### Computed ionisation energy, electron affinity and band gap for films with (11-20) faces

The table below gives ionisation energy, electron affinity and band gap for 7 films with (11-20) faces. All values were obtained from optB88-vdW calculations carried out in VASP. Relaxation of the crystal structures had been carried out earlier, with PBEsol.

| crystal | crystal structure | film | ionisation energy (eV) | electron affinity (eV) | band gap (eV) |
|---|---|---|---|---|---|
| BeSiP2(11-20) | – | 11 Å, P at the surface | 5.5 | 5.25 | 0.254 |
| Al2CO(11-20) | P-6m2 | 8.6 Å | 5.3 | 3.10 | 2.242 |
| MgPbSeS(11-20) | R3m | 6.0 Å | 4.7 | 3.84 | 0.894 |
| ScInN2(11-20) | P3m1 | 3.5 Å | 4.8 | 3.30 | 1.456 |
| SrZrBi2(11-20) | R-3m | 4.3 Å | 4.3 | 3.60 | 0.745 |
| GaAlAs2(11-20) | R3m | 16.0 Å | 5.3 | 4.36 | 0.961 |
| Be3Si3SbP5(11-20) | – | 11 Å, Sb at the surface | 5.2 | 4.85 | 0.316 |

The largest band gap in the table belongs to Al2CO(11-20) (2.242 eV), and the smallest to BeSiP2(11-20) (0.254 eV). A larger electron affinity is mostly accompanied by a smaller band gap in this set, though not in every case. Compared with SrZrBi2(11-20), GaAlAs2(11-20) has a larger electron affinity (4.36 eV versus 3.60 eV) but a band gap that is larger (0.961 eV versus 0.745 eV), contrary to the general tendency.